Below are lattice parameter c, density of states near the Fermi level, mean nearest-neighbour distance and formation energy for 7 crystals of the CdI2 type. All numbers come from PBEsol calculations run in SIESTA 5.4.2.

```
crystal  c (Å)  DOS within 0.2 eV of the Fermi level (states/eV per atom)  mean nearest-neighbour distance (Å)  formation energy (eV/atom)
Al2Ge    6.829                                                        0.4                                 2.82                        0.09
Co2Cu    6.117                                                        0.8                                 2.42                        0.08
NiGe2    5.461                                                        0.4                                 2.41                       −0.02
Cu2Pt    6.297                                                        0.3                                 2.54                       −0.08
NiSi2    5.300                                                        0.3                                 2.35                       −0.22
Al2Ni    6.052                                                        0.4                                 2.46                       −0.30
Ta2C     4.921                                                        0.2                                 2.18                       −0.70
```

Between Ta2C (4.921 Å) and Al2Ge (6.829 Å) lies the whole spread of lattice parameter c in this table. The mean nearest-neighbour distance mostly follows the lattice parameter c: the larger the one, the larger the other, with some exceptions. Co2Cu and Al2Ni go against this: Co2Cu has the larger lattice parameter c (6.117 Å against 6.052 Å), yet its mean nearest-neighbour distance is smaller, 2.42 Å against 2.46 Å.